For 7 crystals that contain tellurium, the net spin moments per atom were computed at the HSE03 level with VASP. The table gives the results. All crystals entered the calculations in structures previously relaxed with rev-vdW-DF2. Unlike the other columns, the mean atomic mass comes from the formula and not from the calculations.

\begin{tabular}{lrrr}
\hline
crystal & structure & mean atomic mass (u) & net moment per atom (μB) \\
\hline
MnGeBi2Te5 & P3m1 & 131.50 & 0.556 \\
Sc2MnGeTe5 & P3m1 & 95.05 & 0.555 \\
MnIn2GeTe5 & P3m1 & 110.58 & 0.555 \\
MnGa2GeTe5 & P3m1 & 100.56 & 0.449 \\
VGe2SbTe5 & P3m1 & 106.22 & 0.225 \\
FeTe & Cmme & 91.72 & 0.000 \\
FeCuTeSe & Pmm2 & 81.49 & 0.000 \\
\hline
\end{tabular}

The net spin moment per atom and the mean atomic mass tend to move together. Where the net spin moment per atom is larger, the mean atomic mass is mostly higher too. Compare Sc2MnGeTe5 and VGe2SbTe5: the net spin moment per atom is 0.555 μB for Sc2MnGeTe5 and 0.225 μB for VGe2SbTe5, while the mean atomic mass is 95.05 u and 106.22 u. Against the tendency, the mean atomic mass of Sc2MnGeTe5 is lower.